## Calculated density of states near the Fermi level and Fermi velocity for crystals of space group P-3m1

For 11 crystals of space group P-3m1, the density of states near the Fermi level and Fermi velocity were calculated at the optB86b-vdW level using VASP. The results are collected in the following table.

| crystal | DOS within 0.2 eV of the Fermi level (states/eV per atom) | mean Fermi velocity (×10⁵ m/s) |
|---|---|---|
| InAg3 | 0.30 | 10.9 |
| CuPdSn2 | 0.34 | 10.0 |
| ZrTi | 1.06 | 2.5 |
| AgPdSn2 | 0.37 | 9.7 |
| CuPtSn2 | 0.37 | 9.1 |
| ZrHf | 0.91 | 3.3 |
| Ag3Sn | 0.30 | 11.2 |
| AgPtSn2 | 0.39 | 8.7 |
| AuPtSn2 | 0.46 | 7.4 |
| NiPdSn2 | 0.50 | 7.4 |
| GaAg3 | 0.29 | 10.7 |

In general, the higher the Fermi velocity, the lower the density of states near the Fermi level, although the trend is not strict. Compare Ag3Sn and GaAg3: the Fermi velocity is 11.2 ×10⁵ m/s for Ag3Sn and 10.7 ×10⁵ m/s for GaAg3, so Ag3Sn has the higher Fermi velocity. Its density of states near the Fermi level, however, is higher: 0.30 states/eV per atom against 0.29 states/eV per atom. The density of states near the Fermi level ranges from 0.29 states/eV per atom for GaAg3 to 1.06 states/eV per atom for ZrTi.